For this part of the work we calculated the ionisation energy, minimum direct gap and electron affinity of 8 films that contain silicon, using r2SCAN as implemented in VASP, and the results are collected in the table below. The structures used here were relaxed beforehand with PBEsol.

| crystal | crystal structure | film | ionisation energy (eV) | minimum direct gap (eV) | electron affinity (eV) |
|---|---|---|---|---|---|
| Mg6SiGe2(001) | Immm | 20.2 Å | 4.06 | 0.6 | 3.6 |
| TiSiC2(11-20) | P3m1 | 4.9 Å | 4.35 | 0.7 | 3.7 |
| Si2Ge2H(010) | – | 13 Å, H-capped, H at the surface | 4.53 | 0.9 | 3.8 |
| Si2Sn(010) | Imm2 | 18.4 Å, H-capped | 4.55 | 0.7 | 3.9 |
| SiGe(001) | C2/c | 13.9 Å, H-capped | 4.87 | 1.2 | 3.7 |
| Si3Ge2Sn(11-20) | P3m1 | 4.0 Å, H-capped | 5.15 | 2.3 | 2.8 |
| SiC(110) | zinc blende | 9.2 Å, H-capped | 5.31 | 2.4 | 2.9 |
| SiO2(110) | – | 11 Å, O at the surface | 8.51 | 4.3 | 4.2 |

We see no clear relation between the ionisation energy and the electron affinity in this table. The electron affinity ranges from 2.8 eV for Si3Ge2Sn(11-20) up to 4.2 eV for SiO2(110).